Net spin moment per atom and Fermi velocity of crystals that contain cobalt

This exercise uses 12 crystals that contain cobalt. Their net spin moment per atom and Fermi velocity come from calculations with WC in SIESTA. All structures were first relaxed. This was done with PBEsol. The mean atomic mass was worked out from the formula. It is not a result of the calculations.

| crystal | mean atomic mass (u) | net moment per atom (μB) | mean Fermi velocity (×10⁵ m/s) |
|---|---|---|---|
| Fe2CoPt (Pmmm) | 91 | 1.841 | 3.024 |
| Co2Pd (P4/mmm) | 75 | 1.417 | 2.305 |
| Co3Pd (P-6m2) | 71 | 1.339 | 2.996 |
| Fe2CoGe (F-43m) | 61 | 1.285 | 3.713 |
| AlFeCo2 (Heusler) | 50 | 1.243 | 6.296 |
| Co2NiRu (P4/mmm) | 69 | 0.898 | 2.764 |
| CoNi2Pt (Pmmm) | 93 | 0.858 | 2.663 |
| CoNiPd2 (Pmm2) | 83 | 0.807 | 2.984 |
| CoCu (WC type) | 61 | 0.774 | 3.112 |
| CoNi2Cu (R3m) | 60 | 0.672 | 3.024 |
| VAlCo2 (Heusler) | 49 | 0.498 | 2.393 |
| Co2RhW (P4/mmm) | 101 | 0.097 | 2.718 |

Of all the crystals, Fe2CoPt has the largest net spin moment per atom. It is 1.841 μB. At the other end stands Co2RhW, with 0.097 μB. In this table, knowing the net spin moment per atom does not tell us much about the Fermi velocity. 3 crystals in the table contain iron. Their mean net spin moment per atom is 1.456 μB. The other crystals have a mean net spin moment per atom of 0.818 μB.